I calculated the density of states near the Fermi level and mean nearest-neighbour distance of 8 crystals that contain carbon with r2SCAN-L, running VASP 6.6.1, and set out the values in the table below. The mean atomic mass is derived from the formula of each crystal and not from the calculations.

| crystal | DOS within 0.2 eV of the Fermi level (states/eV per atom) | mean nearest-neighbour distance (Å) | mean atomic mass (u) |
|---|---|---|---|
| Zr2C (CdI2 type) | 0.67 | 2.31 | 64.82 |
| TaVC2 (R-3m) | 0.43 | 2.15 | 63.98 |
| TaC (rock salt) | 0.32 | 2.24 | 96.48 |
| Ta2C (CdI2 type) | 0.25 | 2.20 | 124.64 |
| Ti3TaC4 (Pm-3m) | 0.22 | 2.19 | 46.57 |
| Zr3C2N (I4/mmm) | 0.22 | 2.33 | 51.95 |
| Hf3TaC4 (Pm-3m) | 0.18 | 2.30 | 95.56 |
| TaMoCN (Pmm2) | 0.10 | 2.21 | 75.73 |

No crystal in the table exceeds Zr3C2N in mean nearest-neighbour distance (2.33 Å), and none falls below TaVC2 (2.15 Å). For these crystals, mean nearest-neighbour distance and density of states near the Fermi level seem to vary independently of one another.